Using CP2K 2026.2 and LDA, we calculated the mean nearest-neighbour distance and band gap for 9 films with (11-20) faces, and the table shows the results.

```
crystal,crystal structure,film,mean nearest-neighbour distance (Å),band gap (eV)
CoNiSi4(11-20),R-3m,3.8 Å,2.2621,0.00
ZnCdSe2(11-20),P3m1,6.2 Å,2.4320,1.93
Ni2AsP(11-20),P-6m2,3.5 Å,2.2024,0.00
TiNiSi4(11-20),R-3m,5.5 Å,2.3005,0.00
NiCu(11-20),R-3m,8.7 Å,2.3807,0.00
AgBr(11-20),wurtzite,17.4 Å,2.6015,1.17
KScO2(11-20),R-3m,8.0 Å,2.1701,2.62
MgSnN2(11-20),R3m,3.4 Å,1.9277,1.23
SnPbTeS(11-20),R3m,8.6 Å,2.7262,0.76
```

In this table, mean nearest-neighbour distance and band gap show no clear connection. No crystal in the table exceeds the mean nearest-neighbour distance of SnPbTeS(11-20), at 2.7262 Å, and none falls below that of MgSnN2(11-20), at 1.9277 Å.